### Maximum gap near the Fermi level and maximum atomic spin moment of point defects in crystals that contain nickel, calculated

Calculated values of maximum gap near the Fermi level and maximum atomic spin moment follow for 10 point defects in crystals that contain nickel. Method: HSE06. Program: VASP. Structures were not relaxed in these runs. They had been relaxed earlier with PBEsol.

```json
[
  {"crystal": "MgNi4O8", "crystal structure": "R-3m", "defect": "Co-doped, cell of 26 atoms", "max. gap near the Fermi level (eV)": 0.9, "max. spin moment of an atom (μB)": 1.707},
  {"crystal": "NiAs2O4", "crystal structure": "P4_2/mbc", "defect": "As vacancy, cell of 27 atoms", "max. gap near the Fermi level (eV)": 1.1, "max. spin moment of an atom (μB)": 1.725},
  {"crystal": "V2NiTe2O10", "crystal structure": "P-1", "defect": "O vacancy (next to 1 Ni and 2 Te), cell of 29 atoms", "max. gap near the Fermi level (eV)": 1.5, "max. spin moment of an atom (μB)": 1.705},
  {"crystal": "NiCN2", "crystal structure": "Cmcm", "defect": "C-on-N antisite, cell of 32 atoms", "max. gap near the Fermi level (eV)": 1.7, "max. spin moment of an atom (μB)": 1.566},
  {"crystal": "MgNiO3", "crystal structure": "R-3", "defect": "Mg-on-Ni antisite, cell of 40 atoms", "max. gap near the Fermi level (eV)": 2.0, "max. spin moment of an atom (μB)": 0.422},
  {"crystal": "NiCO3", "crystal structure": "R-3c", "defect": "Au-doped, cell of 40 atoms", "max. gap near the Fermi level (eV)": 2.3, "max. spin moment of an atom (μB)": 1.743},
  {"crystal": "RbNiCl3", "crystal structure": "P6_3/mmc", "defect": "Rb vacancy, cell of 29 atoms", "max. gap near the Fermi level (eV)": 3.3, "max. spin moment of an atom (μB)": 1.563},
  {"crystal": "Ta2NiO6", "crystal structure": "P4_2/mnm", "defect": "Ga-doped, cell of 36 atoms", "max. gap near the Fermi level (eV)": 3.4, "max. spin moment of an atom (μB)": 1.720},
  {"crystal": "Mn3NiF8", "crystal structure": "P2/m", "defect": "Ni-on-Mn antisite (site 2 of 2), cell of 24 atoms", "max. gap near the Fermi level (eV)": 4.3, "max. spin moment of an atom (μB)": 4.645},
  {"crystal": "NiO", "crystal structure": "R-3m", "defect": "O interstitial, cell of 29 atoms", "max. gap near the Fermi level (eV)": 4.5, "max. spin moment of an atom (μB)": 1.633}
]
```

The maximum atomic spin moment of the Ni-on-Mn antisite in Mn3NiF8 is the largest in the set (4.645 μB). The maximum atomic spin moment of the Mg-on-Ni antisite in MgNiO3 is the smallest (0.422 μB). No clear link between the maximum atomic spin moment and the maximum gap near the Fermi level appears in these results. For crystals that contain oxygen (7 of them), the average maximum atomic spin moment is 1.522 μB. For the others it is 2.591 μB.